Below are degree of spin polarisation near the Fermi level and density of 16 crystals that contain barium, all computed with PBE in VASP 6.6.1.

| crystal | structure | degree of spin polarisation (%) | density (g/cm³) |
|---|---|---|---|
| BaSrHfRuO6 | F-43m | 97 | 7.4 |
| BaSrIrO4 | I4mm | 6 | 7.6 |
| Ba2MnReSb4 | I-4m2 | 3 | 7.1 |
| BaSrZrRuO6 | Pmmm | 65 | 6.2 |
| Ba2CuS3 | P-6 | 40 | 3.4 |
| Ba3NiP2O | P4/mmm | 20 | 4.4 |
| BaFe2SnO6 | P4/mmm | 7 | 6.5 |
| Ba2NdIn | Heusler | 83 | 5.4 |
| Ba2TiVO6 | P4/mmm | 82 | 6.1 |
| BaRuSO2 | P4/mmm | 0 | 6.1 |
| BaCaFe2O6 | P4/mmm | 26 | 5.5 |
| BaCo2Bi2O | P4/mmm | 28 | 8.4 |
| Ba2ZrRuO6 | P4/mmm | 45 | 6.5 |
| Ba2VAlS6 | P4/mmm | 36 | 4.1 |
| BaVO3 | cubic perovskite | 18 | 6.4 |
| Ba2CaOsO6 | Fm-3m | 84 | 6.6 |

No clear link between degree of spin polarisation near the Fermi level and density appears here. Of all entries, BaSrHfRuO6 has the highest degree of spin polarisation near the Fermi level (97 %) and BaRuSO2 the lowest (0 %).